### Results for crystals of space group Pc: formation energy and mean nearest-neighbour distance

The table lists the formation energy and mean nearest-neighbour distance of 16 crystals of space group Pc, calculated with PBEsol in CP2K 2026.2. Mean atomic masses are taken from the chemical formulas, not from the calculations.

\begin{tabular}{lrrr}
\hline
crystal & formation energy (eV/atom) & mean nearest-neighbour distance (Å) & mean atomic mass (u) \\
\hline
Sb4SeS & -0.01 & 2.73 & 99.68 \\
Bi4SeS & -0.07 & 2.85 & 157.83 \\
Cd2Pb2TeSe2S & -0.45 & 2.80 & 119.60 \\
TiSnS4 & -0.72 & 2.47 & 49.14 \\
HfVSe4 & -0.81 & 2.47 & 90.89 \\
Li2MnSnS4 & -0.86 & 2.40 & 39.47 \\
ZrSnS4 & -0.89 & 2.58 & 56.36 \\
HfSnS4 & -0.89 & 2.56 & 70.91 \\
Li2ZnSnS4 & -0.90 & 2.36 & 40.78 \\
TaNbP2 & -1.07 & 2.52 & 83.95 \\
KH2Br2ClO & -1.10 & 1.83 & 36.05 \\
KH2Br3O & -1.13 & 1.89 & 42.40 \\
KH2BrCl2O & -1.15 & 1.78 & 29.70 \\
ZrHfSe4 & -1.24 & 2.67 & 97.60 \\
SnSiO4 & -1.94 & 1.75 & 35.13 \\
SiGeO4 & -2.14 & 1.68 & 27.45 \\
\hline
\end{tabular}

The formation energy mostly increases along with the mean nearest-neighbour distance, with some exceptions. One exception is ZrHfSe4 compared with Li2MnSnS4. Its mean nearest-neighbour distance of 2.67 Å exceeds the 2.40 Å of Li2MnSnS4, while its formation energy of −1.24 eV/atom is lower than the −0.86 eV/atom of Li2MnSnS4. Sb4SeS shows the highest formation energy in the table (−0.01 eV/atom). The lowest formation energy belongs to SiGeO4 (−2.14 eV/atom).